Comparing point defects in crystals that contain zinc by gap between filled and empty levels, defect formation energy and maximum shift of a host atom

Below you will find 6 point defects in crystals that contain zinc. Their gap between filled and empty levels, defect formation energy and maximum shift of a host atom were calculated with LDA, and the unnamed code was the program used.

```
crystal	crystal structure	defect	gap between filled and empty levels (eV)	defect formation energy (eV)	max. shift of a host atom (Å)
ScZnInO4	R3m	Sc vacancy, cell of 27 atoms	0.0	12.79	0.4
ZnCu2GeSe4	I-4	Se interstitial, cell of 33 atoms	0.0	2.35	1.2
ZnCd3Te4	P-43m	Cd-on-Zn antisite, cell of 32 atoms	0.7	0.03	0.1
Zn2CdHg2Te5	Cm	Te vacancy (next to 2 Hg and 2 Zn), cell of 29 atoms	0.8	2.01	0.9
Zn3BeCd4Te8	Pm	Zn-on-Cd antisite (site 2 of 4), cell of 32 atoms	1.0	-0.12	0.2
ZnBe5O6	Cm	O interstitial, cell of 37 atoms	4.6	1.79	0.7
```

One trend stands out: when the gap between filled and empty levels is larger, the defect formation energy is in most cases lower. Looking closely, the Te vacancy in Zn2CdHg2Te5 and the Cd-on-Zn antisite in ZnCd3Te4 do not fit the pattern. The gap between filled and empty levels is 0.8 eV for the Te vacancy in Zn2CdHg2Te5 and 0.7 eV for the Cd-on-Zn antisite in ZnCd3Te4, while the defect formation energy is 2.01 eV for the Te vacancy in Zn2CdHg2Te5 and 0.03 eV for the Cd-on-Zn antisite in ZnCd3Te4, so the defect formation energy of the Te vacancy in Zn2CdHg2Te5 is higher.

All defects here are neutral. Their energies refer to atoms exchanged with the pure elements.